Mean nearest-neighbour distance, density and density of states near the Fermi level of crystals that contain titanium

For 9 crystals that contain titanium, the mean nearest-neighbour distance, density and density of states near the Fermi level listed here come from calculations with PBEsol, carried out in VASP.

```
crystal      structure  mean nearest-neighbour distance (Å)  density (g/cm³)  DOS within 0.2 eV of the Fermi level (states/eV per atom)
HfTiC2           P-6m2                                2.171             9.48                                                        0.1
TiTaSn2O6         Pmm2                                2.031             7.32                                                        0.3
ZrHfTi2NbN5       Imm2                                2.165             8.34                                                        0.4
TiMnPb2O6       P4/mmm                                2.070             8.77                                                        0.2
Ti3Ni5           Im-3m                                2.514             7.42                                                        1.2
TiTaMoP3          P3m1                                2.465             7.81                                                        0.4
TiSiCN          P4/mmm                                2.072             4.60                                                        0.3
Ti2PtMoSi4          Pm                                2.469             7.08                                                        0.5
TiMoSi           P-62m                                2.542             6.45                                                        0.9
```

In most cases, the crystals with the larger mean nearest-neighbour distance are also the ones with the higher density of states near the Fermi level. The comparison between HfTiC2 and TiTaSn2O6 breaks the pattern. The mean nearest-neighbour distance is 2.171 Å for HfTiC2 and 2.031 Å for TiTaSn2O6, but the density of states near the Fermi level of HfTiC2, 0.1 states/eV per atom, is lower than the 0.3 states/eV per atom found for TiTaSn2O6. The largest mean nearest-neighbour distance in the table belongs to TiMoSi, at 2.542 Å, while TiTaSn2O6 sits at the other end with 2.031 Å. It is worth keeping in mind that such calculations do not reveal whether every one of these crystals can be synthesised. Some are known only as theoretical structures.